Using the unnamed code with PBEsol, the band gap, ionisation energy, electron affinity and mean nearest-neighbour distance were calculated for 19 films that contain gallium, and the table below presents them side by side.

| crystal | crystal structure | film | band gap (eV) | ionisation energy (eV) | electron affinity (eV) | mean nearest-neighbour distance (Å) |
|---|---|---|---|---|---|---|
| GaInSbAs(11-20) | R3m | 8.6 Å | 0.8 | 4.760 | 4.00 | 2.564 |
| GaInAs2(11-20) | R3m | 10.4 Å | 0.7 | 4.899 | 4.17 | 2.486 |
| Ga2In2BiP3(010) | Cm | 10.2 Å | 0.6 | 4.696 | 4.07 | 2.448 |
| Ga3AlAs4(11-20) | R3m | 4.0 Å | 1.6 | 5.332 | 3.74 | 2.394 |
| GaSbP2(010) | Ima2 | 9.6 Å | 0.5 | 4.558 | 4.03 | 2.391 |
| AlGa4As3P2(100) | I-4m2 | 7.9 Å | 1.0 | 5.178 | 4.19 | 2.378 |
| GaCuSe2(110) | I-42d | 17.7 Å | 0.7 | 5.031 | 4.35 | 2.373 |
| Ga2InP3(10-10) | P6_3mc | 6.8 Å | 1.1 | 5.127 | 4.01 | 2.354 |
| GaCl2(001) | Pnna | 14.2 Å | 3.6 | 7.000 | 3.44 | 2.312 |
| AgGaS2(110) | I-42d | 10.0 Å | 1.7 | 5.967 | 4.31 | 2.301 |
| Ga5AsP4(010) | Cm | 3.9 Å | 1.7 | 5.504 | 3.80 | 2.298 |
| Al2GaBSb2As2(010) | Cm | 4.0 Å | 1.3 | 5.305 | 3.97 | 2.268 |
| GaInO3(0001) | R-3 | 14.1 Å | 1.7 | 6.224 | 4.49 | 1.986 |
| Zn2GaNO2(100) | Cmc2_1 | 4.8 Å | 1.7 | 5.552 | 3.85 | 1.897 |
| ScAlGaN3(11-20) | P3m1 | 6.4 Å | 2.0 | 4.690 | 2.74 | 1.887 |
| GaAlN2(100) | P-4m2 | 14.1 Å | 2.1 | 5.721 | 3.64 | 1.887 |
| AlGa2InO6(100) | – | 13 Å, Al at the surface | 2.0 | 6.609 | 4.64 | 1.880 |
| AlGa2N3(110) | – | 10 Å, Al at the surface | 1.8 | 5.589 | 3.82 | 1.877 |
| Al2GaInN4(100) | I-4 | 9.1 Å | 0.5 | 4.786 | 4.33 | 1.870 |

Although Ga2In2BiP3(010) and ScAlGaN3(11-20) hardly differ in ionisation energy (4.696 eV and 4.690 eV), they are clearly apart in band gap, the values being 0.6 eV for Ga2In2BiP3(010) and 2.0 eV for ScAlGaN3(11-20). If we order the crystals by ionisation energy, we see that those with a higher ionisation energy mostly also have a larger band gap, though not in every case. A counterexample is provided by Al2GaBSb2As2(010), whose ionisation energy of 5.305 eV is higher than the 4.690 eV of ScAlGaN3(11-20), while its band gap (1.3 eV) is nevertheless smaller than the 2.0 eV of ScAlGaN3(11-20).